The table lists the Poisson's ratio, shear modulus and maximum zone-centre phonon frequency without LO shift of 10 crystals that contain platinum, as calculated with PET-OMat-S in UPET 0.3.1.

```
crystal      structure  Poisson's ratio  shear modulus (GPa)  max. phonon at Γ, no LO shift (cm⁻¹)
Co2PtRh           Cmmm             0.06                103.2                                   244
FeNiPdPt          Pmmm             0.25                 84.2                                   224
CoPtSi2         Pmc2_1             0.30                 82.7                                   408
Fe6CoPt           Amm2             0.30                 76.1                                   287
YbPt5           P6/mmm             0.32                 75.5                                   243
MnFe3Co2Pt2       Pmmm             0.25                 72.1                                   252
Fe3Pd4Pt          Pmmm             0.29                 68.6                                   244
Al3NiCuPt         Amm2             0.35                 50.5                                   334
NiPtGe           I-4m2             0.40                 32.9                                   242
Pt2MoSnS8         C2/m             0.27                 23.1                                   327
```

The highest maximum zone-centre phonon frequency without LO shift in the table is found for CoPtSi2 (408 cm⁻¹), the lowest for FeNiPdPt (224 cm⁻¹). For these crystals, the maximum zone-centre phonon frequency without LO shift shows no clear dependence on the shear modulus. For FeNiPdPt and CoPtSi2, the shear modulus is almost the same (84.2 GPa, 82.7 GPa), whereas the maximum zone-centre phonon frequency without LO shift is clearly different (224 cm⁻¹, 408 cm⁻¹).